## Crystals of space group P2_1/c that contain oxygen: net spin moments per atom

The numbers below are calculated, not measured. They give net spin moments per atom for 9 crystals of space group P2_1/c that contain oxygen, from r2SCAN runs in VASP. Before these runs, the structures were relaxed with a different method, PBE+U. The mean atomic mass column comes straight from the formula, not from the calculations.

| crystal | mean atomic mass (u) | net moment per atom (μB) |
|---|---|---|
| Sr2FeB2O6 | 31.70 | 0.364 |
| Y2MgVO6 | 34.91 | 0.100 |
| Ca2FeReO6 | 41.82 | 0.300 |
| V2CuN2O10 | 23.56 | 0.000 |
| Li3TiV3O8 | 23.30 | 0.000 |
| MnSbO3F | 40.62 | 0.000 |
| HfCrO4 | 49.08 | 0.333 |
| Rb4V2O5 | 47.61 | 0.000 |
| Mn3P2O8 | 27.29 | 0.385 |

The 4 crystals that contain vanadium have a mean net spin moment per atom of 0.025 μB. The others average 0.276 μB. Net spin moment per atom and mean atomic mass don't seem related here. Neither one tells you much about the other.